**Table of maximum zone-centre phonon frequency without LO shift, mean nearest-neighbour distance and minimum optical phonon frequency for crystals of space group Fd-3m**

I calculated the maximum zone-centre phonon frequency without LO shift, mean nearest-neighbour distance and minimum optical phonon frequency of 7 crystals of space group Fd-3m with PBEsol, using VASP 6.6.1, and collected the results in the table below.

| crystal | max. phonon at Γ, no LO shift (cm⁻¹) | mean nearest-neighbour distance (Å) | min. optical phonon at Γ (cm⁻¹) |
|---|---|---|---|
| ZnAu | 144.3 | 2.729 | 99.92 |
| SnS2 | 315.1 | 2.572 | 56.46 |
| CsAlO2 | 900.8 | 2.160 | -47.28 |
| Cu | 412.2 | 2.472 | -57.60 |
| RbAlO2 | 941.5 | 2.140 | -143.02 |
| KAlO2 | 960.1 | 2.131 | -177.99 |
| Al2Si2O7 | 966.9 | 1.805 | -186.13 |

If I rank the crystals by mean nearest-neighbour distance and then by maximum zone-centre phonon frequency without LO shift, the second ranking is the first one turned around. In this table ZnAu reaches the largest mean nearest-neighbour distance, 2.729 Å, while Al2Si2O7 has the smallest mean nearest-neighbour distance, 1.805 Å.

Negative values in the frequency column are imaginary frequencies. They show that the structure, as given, is not stable.